The table below lists the maximum gap near the Fermi level and change in volume per atom of 7 point defects in crystals that contain zinc, all calculated with r2SCAN in VASP.

```
crystal    crystal structure                      defect  max. gap near the Fermi level (eV)  change in volume (%)
Mg4Zn3O7                R-3m                    16.7% In                                0.90                   3.2
MgZn2CdO4                R3m  In-doped, cell of 32 atoms                                0.72                   0.3
Mg3Zn5S8                  Pm  Cd-doped, cell of 32 atoms                                2.87                   1.7
ZnSnO3                   R3c  Ag-doped, cell of 40 atoms                                0.88                   1.4
MgZnSe2                 R-3m  Ga-doped, cell of 28 atoms                                0.54                   0.7
ZnCd4Se5               I-4m2                        4% P                                1.06                  −0.6
ZnHgS2                    Cm                    16.7% Al                                1.16                  −1.1
```

The values give no clear sign that the change in volume per atom depends on the maximum gap near the Fermi level here. Taken separately, the 4 crystals that contain magnesium average 1.5 % in change in volume per atom, and the rest average −0.1 %. Of all the crystals in the table, Mg4Zn3O7 with 16.7% In shows the largest change in volume per atom (3.2 %) and ZnHgS2 with 16.7% Al the smallest (−1.1 %).